**Computed density, lattice parameter c and volume per atom for crystals of space group P-31c**

Calculated with PET-OMAD-S in UPET 0.3.1, the density, lattice parameter c and volume per atom of 6 crystals of space group P-31c are summarized in the following table. From the formula alone, the mean atomic mass is fixed, so it is not a computed result.

```
crystal   mean atomic mass (u)  density (g/cm³)    c (Å)  volume per atom (Å³)
Cr3O                      43.0              7.2   9.0504                  9.94
CaLiAlF6                  20.9              3.0   9.6233                 11.62
W3O                      141.9             17.6   9.8255                 13.37
Mo3O                      76.0              9.7   9.8585                 13.02
Ru3O                      79.8             10.9  10.4067                 12.10
SrGeTeS6                  53.4              3.6  13.0434                 24.44
```

There is a clear tendency for the volume per atom to be larger in crystals whose lattice parameter c is larger. One departure from this trend involves Ru3O and W3O: although the lattice parameter c of Ru3O is larger (10.4067 Å versus 9.8255 Å), its volume per atom, 12.10 Å³, is smaller than that of W3O, 13.37 Å³.